This table gives calculated shear modulus, lattice parameter a, Debye temperature and Poisson's ratio of 9 crystals with the rock-salt structure. The calculations were done with PET-OMat-S in UPET 0.3.1.

| crystal | shear modulus (GPa) | a (Å) | elastic Debye temperature (K) | Poisson's ratio |
|---|---|---|---|---|
| SiSn | 17.7 | 5.660 | 214.23 | 0.34 |
| BaO | 37.3 | 5.611 | 300.12 | 0.27 |
| SnS | 24.3 | 5.848 | 250.45 | 0.30 |
| NbC | 149.9 | 4.505 | 652.63 | 0.28 |
| RbF | 13.6 | 5.741 | 221.78 | 0.27 |
| ZrB | 54.5 | 4.905 | 420.35 | 0.35 |
| CdS | 32.7 | 5.504 | 287.43 | 0.29 |
| CeS | 40.9 | 5.694 | 298.74 | 0.26 |
| CrTe | 26.1 | 5.729 | 235.62 | 0.31 |

- A higher Debye temperature tends to come with a higher shear modulus.
- BaO and CeS go against this. BaO has the higher Debye temperature (300.12 K against 298.74 K), yet its shear modulus, 37.3 GPa, is lower than that of CeS, 40.9 GPa.
- The Debye temperature ranges from 214.23 K for SiSn to 652.63 K for NbC.